## Crystals of space group P6_3/mmc, bulk modulus, density, volume per atom and Young's modulus from calculation

The table lists the bulk modulus, density, volume per atom and Young's modulus of 9 crystals of space group P6_3/mmc, calculated with PET-OMat-S in UPET.

```
crystal,bulk modulus (GPa),density (g/cm³),volume per atom (Å³),Young's modulus (GPa)
Li2S,38.81,1.619,15.703,60.64
MgCl2,35.12,1.988,26.513,30.28
ZrC,167.77,5.555,15.431,190.71
Mg2PtSn,86.10,7.558,19.906,90.42
TiCoSn,130.05,7.949,15.702,108.77
GdCuSb,69.76,8.369,22.655,110.81
Ac3Ge,36.47,8.914,35.103,20.66
Hf2AlN,151.25,10.429,15.841,241.74
NbW2C3,257.28,10.934,12.570,198.90
```

Among the listed crystals, volume per atom is largest for Ac3Ge (35.103 Å³) and smallest for NbW2C3 (12.570 Å³). In most cases the volume per atom is smaller where the bulk modulus is higher. Mg2PtSn deviates from this trend: its bulk modulus (86.10 GPa) exceeds that of Li2S (38.81 GPa), yet its volume per atom (19.906 Å³) is larger than that of Li2S (15.703 Å³).